# Calculated volumes per atom of crystals that contain copper

For 12 crystals that contain copper, the volumes per atom were calculated with PET-OMat-S in UPET 0.3.1. The values are given below. Values of mean atomic mass follow directly from the chemical formula.

| crystal | structure | mean atomic mass (u) | volume per atom (Å³) |
|---|---|---|---|
| Ni2Cu3 | C2/m | 61.6 | 11.3 |
| Ba2YCu3O8 | P4/mmm | 48.7 | 12.8 |
| Cu2Rh | I4/mmm | 76.7 | 12.7 |
| Cu3BiTe4 | C2/m | 113.8 | 25.2 |
| CuIr2S4 | spinel | 82.3 | 17.4 |
| NiCu2Ag | P3m1 | 73.4 | 13.1 |
| MnIn4Cu | I422 | 96.3 | 20.2 |
| Cd2CuAg3Sn2Se8 | C2 | 92.6 | 27.9 |
| NiCuAuSn | Pmn2_1 | 109.5 | 15.4 |
| CoNi2Cu3Rh2 | Fmm2 | 71.6 | 12.2 |
| NiCu2Ag3Sn2 | Pm | 93.4 | 16.7 |
| In2CuO4 | spinel | 51.0 | 13.2 |

A tendency is seen for the volume per atom to be larger in crystals whose mean atomic mass is higher. Against the tendency, the volume per atom of Cu2Rh is smaller than that of In2CuO4 (12.7 Å³ against 13.2 Å³), although Cu2Rh has the higher mean atomic mass (76.7 u against 51.0 u). Cd2CuAg3Sn2Se8 (mean atomic mass 92.6 u, volume per atom 27.9 Å³) and NiCu2Ag3Sn2 (mean atomic mass 93.4 u, volume per atom 16.7 Å³) match in the one property but not in the other.